Computed density of states near the Fermi level, outward shift of the neighbours and defect formation energy for a set of point defects in crystals that contain titanium

This table contains calculated density of states near the Fermi level, outward shift of the neighbours and defect formation energy for 12 point defects in crystals that contain titanium. Method: r2SCAN. Code: unnamed code.

| crystal | crystal structure | defect | DOS within 0.4 eV of the Fermi level (states/eV per atom) | mean outward shift of neighbours (Å) | defect formation energy (eV) |
|---|---|---|---|---|---|
| Ti5Nb | P6/mmm | Nb-on-Ti antisite (14-fold site), cell of 36 atoms | 1.176 | 0.01 | 0.2 |
| TiPt | Pmma | Pt-on-Ti antisite, cell of 32 atoms | 0.820 | -0.02 | 2.3 |
| Ti5Ni4P4 | I4/m | Ti vacancy (11-fold site), cell of 25 atoms | 0.672 | -0.01 | 3.2 |
| Zr3Ti3SiGe2 | P-62m | Ge vacancy, cell of 26 atoms | 0.665 | 0.01 | 4.3 |
| TiVSi2 | Pmmm | Ti-on-V antisite, cell of 32 atoms | 0.618 | 0.04 | -0.4 |
| Ti2SiGe | P2/m | Si-on-Ge antisite, cell of 24 atoms | 0.565 | -0.03 | -0.1 |
| Ti3TaSi4 | Pmmm | Ti vacancy (site 1 of 3), cell of 31 atoms | 0.535 | -0.09 | 2.0 |
| Ti5Ru4W | P4/mmm | W vacancy, cell of 39 atoms | 0.454 | -0.02 | 1.9 |
| Ti2MoSi2 | P4/mbm | Ti-on-Mo antisite, cell of 40 atoms | 0.449 | 0.00 | -0.4 |
| Ti3CN2 | P-3m1 | C vacancy, cell of 23 atoms | 0.374 | 0.07 | 1.4 |
| Ti4Al2WC3 | R3m | Ti vacancy (site 4 of 4), cell of 39 atoms | 0.368 | 0.05 | 5.4 |
| Zr3TiPt4Si4 | Pm | Ti-on-Zr antisite (next to 6 Pt, 5 Si, 2 Ti and 2 Zr), cell of 24 atoms | 0.315 | -0.02 | 0.6 |

No clear relation between defect formation energy and outward shift of the neighbours appears in this table. Energies are for neutral defects. Atoms removed or added are exchanged with the pure elements.